# Table of band gap and ionisation energy, films that contain zinc

For 18 films that contain zinc, band gap and ionisation energy were computed. The method was HSE06@PBE, and the program was GPAW 26.7.0. The table shows the results. These calculations start from structures relaxed with another method, PBEsol.

```
crystal	crystal structure	film	band gap (eV)	ionisation energy (eV)
Zn5Se3O2(110)	–	10 Å, O at the surface	1.4	5.9
ZnCd2Te3(010)	Imm2	20.2 Å	1.9	5.6
ZnCd3HgTe5(010)	Cm	6.8 Å	2.1	5.6
ZnHgS2(11-20)	R3m	7.9 Å	2.4	6.6
ZnGa2TeS3(101)	–	9 Å, Te at the surface	2.4	6.0
Zn3CdO4(11-20)	P3m1	6.6 Å	2.7	7.3
ZnCd2Te2Se(11-20)	P3m1	4.4 Å	2.8	6.0
Zn4TeSe2S(11-20)	P3m1	6.0 Å	3.1	6.2
MgZn5O6(10-10)	P31m	14.6 Å	3.2	7.7
Zn3Te2Se(11-20)	P3m1	4.2 Å	3.3	6.0
Zn2TeSe(11-20)	R3m	4.1 Å	3.3	6.1
ZnGaPS(11-20)	R3m	3.8 Å	3.4	6.5
LiZnPS4(100)	I-4	14.3 Å	3.7	7.0
MgZn2CdS4(11-20)	P3m1	3.9 Å	4.0	7.1
MgZn3S4(11-20)	P3m1	5.7 Å	4.0	7.0
Na2ZnGeO4(110)	C222_1	10.9 Å	4.4	6.8
ZnCl2(110)	I-42d	7.8 Å	5.4	8.8
ZnF2(110)	rutile	13.3 Å	5.5	10.3
```

Sorted by band gap, the crystals show a mostly rising ionisation energy. A crystal with a larger band gap usually has a higher ionisation energy. ZnGaPS(11-20) does not follow this. Its band gap is larger than that of Zn3CdO4(11-20), 3.4 eV against 2.7 eV. Yet its ionisation energy is lower: 6.5 eV against 7.3 eV. Zn3Te2Se(11-20) and ZnHgS2(11-20) likewise do not follow the tendency. For Zn3Te2Se(11-20), the band gap is 3.3 eV. For ZnHgS2(11-20), it is 2.4 eV. The ionisation energy is 6.0 eV for Zn3Te2Se(11-20) and 6.6 eV for ZnHgS2(11-20). So Zn3Te2Se(11-20) has the larger band gap, but its ionisation energy is lower. ZnF2(110) has the largest band gap in the table, 5.5 eV. The smallest band gap belongs to Zn5Se3O2(110), with 1.4 eV.